### Effective electron mass and band gap for crystals that contain aluminium

This table collects calculated effective electron mass and band gap for 12 crystals that contain aluminium, obtained with PBEsol+D3(BJ) as implemented in SIESTA. All calculations use structures relaxed beforehand with PBE.

```
crystal	electron mass (mₑ)	band gap (eV)
AlGa2In3N6 (Cm)	0.089	0.61
Zn2Al3GaO8 (Cm)	0.286	2.23
AlAgSeS (Cc)	0.171	1.54
AlGaIn2O6 (R3)	0.207	1.84
Al3GaInAs5 (R3m)	0.048	0.34
Al3InO6 (R3)	0.339	3.44
AlGaIn2O6 (P-6m2)	0.212	1.47
Al3GaIn2N6 (P3m1)	0.169	1.06
Al2GaInO6 (R3)	0.271	2.86
AlGa2InO6 (R3)	0.222	2.25
CsAlBrF2 (Imm2)	1.518	2.84
Al2Ga2AsP3 (Fmm2)	0.339	1.35
```

There is a tendency for the effective electron mass to be larger where the band gap is larger. This does not hold for AlGa2InO6 and Al2Ga2AsP3. The band gap of AlGa2InO6 is larger (2.25 eV against 1.35 eV), while its effective electron mass is smaller (0.222 mₑ against 0.339 mₑ).

Averaged over the 9 crystals that contain gallium, the effective electron mass is 0.205 mₑ, compared with 0.676 mₑ for the rest. Among these crystals, the largest effective electron mass belongs to CsAlBrF2, at 1.518 mₑ, and the smallest to Al3GaInAs5, at 0.048 mₑ.